For 16 crystals that contain selenium I computed the mean nearest-neighbour distance, minimum optical phonon frequency and maximum zone-centre phonon frequency without LO shift with PBEsol in the unnamed code, and the results are collected in the table below. The mean atomic mass column comes straight from the chemical formula rather than from the calculations.

| crystal | mean atomic mass (u) | mean nearest-neighbour distance (Å) | min. optical phonon at Γ (cm⁻¹) | max. phonon at Γ, no LO shift (cm⁻¹) |
|---|---|---|---|---|
| Cd4TeSe2S (P3m1) | 96 | 2.6155 | 21.2 | 267 |
| ZnCdSe2 (Pmn2_1) | 84 | 2.4852 | 33.7 | 213 |
| Sn2Pb3Se5 (R-3m) | 125 | 3.0112 | 34.7 | 154 |
| MgHg4Se5 (I-4m2) | 122 | 2.6307 | 19.3 | 280 |
| Cd3Se2S (P3m1) | 88 | 2.5822 | 22.0 | 286 |
| Al3AuAs2Se2 (P-4m2) | 73 | 2.4590 | -27.3 | 384 |
| Cd6SeS5 (P3m1) | 76 | 2.5326 | 24.0 | 293 |
| Mg2TeSe (I-42d) | 64 | 2.6320 | 58.5 | 300 |
| TaVSe5 (P-1) | 90 | 2.4336 | 61.0 | 293 |
| BaZrSeO2 (P4/mmm) | 68 | 2.4115 | -123.1 | 334 |
| ZnCdHg4Se6 (Cm) | 121 | 2.5602 | 22.9 | 198 |
| Zn4CdSe4S (Imm2) | 72 | 2.4294 | 43.5 | 292 |
| Nb4Se3S (P-6m2) | 80 | 2.5318 | 91.2 | 377 |
| HgCdSe2 (P3m1) | 118 | 2.6421 | 25.7 | 180 |
| CdPb3Te2Se2 (R3m) | 143 | 3.0238 | 39.9 | 140 |
| CdGeSe2 (P4/mmm) | 86 | 2.7946 | -92.6 | 157 |

- As a rough rule in this table, the maximum zone-centre phonon frequency without LO shift is lower for crystals whose mean nearest-neighbour distance is larger, although not every pair follows it.
- The trend breaks for Mg2TeSe relative to ZnCdSe2, where a larger mean nearest-neighbour distance (2.6320 Å rather than 2.4852 Å) comes with a maximum zone-centre phonon frequency without LO shift that is higher, namely 300 cm⁻¹ rather than 213 cm⁻¹.
- The same happens with Nb4Se3S and Zn4CdSe4S, where Nb4Se3S has a larger mean nearest-neighbour distance of 2.5318 Å against 2.4294 Å for Zn4CdSe4S and still ends up with a higher maximum zone-centre phonon frequency without LO shift, 377 cm⁻¹ as opposed to 292 cm⁻¹.
- CdPb3Te2Se2 has the largest mean nearest-neighbour distance in the table at 3.0238 Å, while BaZrSeO2 has the smallest at 2.4115 Å.
- MgHg4Se5 and HgCdSe2 have nearly the same mean nearest-neighbour distance (2.6307 Å and 2.6421 Å), yet their maximum zone-centre phonon frequency without LO shift differs clearly, at 280 cm⁻¹ and 180 cm⁻¹.

In the phonon table, any negative frequency should be read as an imaginary one. An imaginary frequency means the structure is not stable in this form.